Computed longitudinal speed of sound and minimum optical phonon frequency for a set of crystals that contain tellurium

This table reports calculated longitudinal speed of sound and minimum optical phonon frequency for 11 crystals that contain tellurium. All values come from PBE calculations performed in the unnamed plane-wave code.

| crystal | structure | longitudinal speed of sound (km/s) | min. optical phonon at Γ (cm⁻¹) |
|---|---|---|---|
| Hg3TeS2 | P3m1 | 2.9 | 17.58 |
| ZrSnTe | P4/nmm | 4.5 | 75.99 |
| Zn6TeSe4S | P3m1 | 4.2 | 30.22 |
| Mg3Zn3TeSe3S2 | P31m | 4.5 | 55.26 |
| Mg3TeS2 | P3m1 | 4.9 | 46.99 |
| Zn3TeS2 | P3m1 | 4.5 | 45.53 |
| RuTe2 | Pa-3 | 5.0 | 98.37 |
| Ge3TeS2 | P-3m1 | 4.8 | -125.46 |
| Ca2YInTe5 | P2_1 | 3.1 | 24.98 |
| Na4MgTe2Cl2 | I4/mmm | 3.7 | 10.75 |
| MoTeO6 | P4mm | 7.9 | -106.98 |

Taken across the table, longitudinal speed of sound and minimum optical phonon frequency vary without any evident pattern between them. The highest minimum optical phonon frequency in the table belongs to RuTe2, with 98.37 cm⁻¹. At the other end of the range lies Ge3TeS2, with -125.46 cm⁻¹. Where a phonon frequency in the table is listed as negative, it stands for an imaginary frequency, and the structure is accordingly not stable in this form.